Calculated with HSE06 in the unnamed code, the band gaps of 9 crystals that contain indium are collected in the table below. Relaxation of the structures had been done with PBEsol in advance. No calculation is involved in the mean atomic mass, which is taken from the formula.

```json
[
  {"crystal": "GaIn2P3 (Imm2)", "band gap (eV)": 1.7, "mean atomic mass (u)": 65.38},
  {"crystal": "Sc2Ga5InN8 (P-42m)", "band gap (eV)": 3.3, "mean atomic mass (u)": 41.59},
  {"crystal": "InAlSb2 (P3m1)", "band gap (eV)": 1.2, "mean atomic mass (u)": 96.33},
  {"crystal": "MnInNiRh (Pmmm)", "band gap (eV)": 0.0, "mean atomic mass (u)": 82.84},
  {"crystal": "InCuSe2 (Cmmm)", "band gap (eV)": 0.0, "mean atomic mass (u)": 84.08},
  {"crystal": "In2Ag3BiO6 (C2/m)", "band gap (eV)": 3.0, "mean atomic mass (u)": 71.52},
  {"crystal": "In4B2AsP5 (Cm)", "band gap (eV)": 0.9, "mean atomic mass (u)": 59.22},
  {"crystal": "YInO3 (R3c)", "band gap (eV)": 4.2, "mean atomic mass (u)": 50.34},
  {"crystal": "GaIn3P4 (Amm2)", "band gap (eV)": 1.4, "mean atomic mass (u)": 67.26}
]
```

Where the band gap is larger, the mean atomic mass tends to be lower. Against the tendency, In2Ag3BiO6 has a larger band gap than In4B2AsP5 (3.0 eV against 0.9 eV) and still a mean atomic mass that is higher, 71.52 u against 59.22 u. InAlSb2 and MnInNiRh also run against the trend. With 1.2 eV against 0.0 eV, InAlSb2 has the larger band gap, but its mean atomic mass of 96.33 u is higher than the 82.84 u found for MnInNiRh.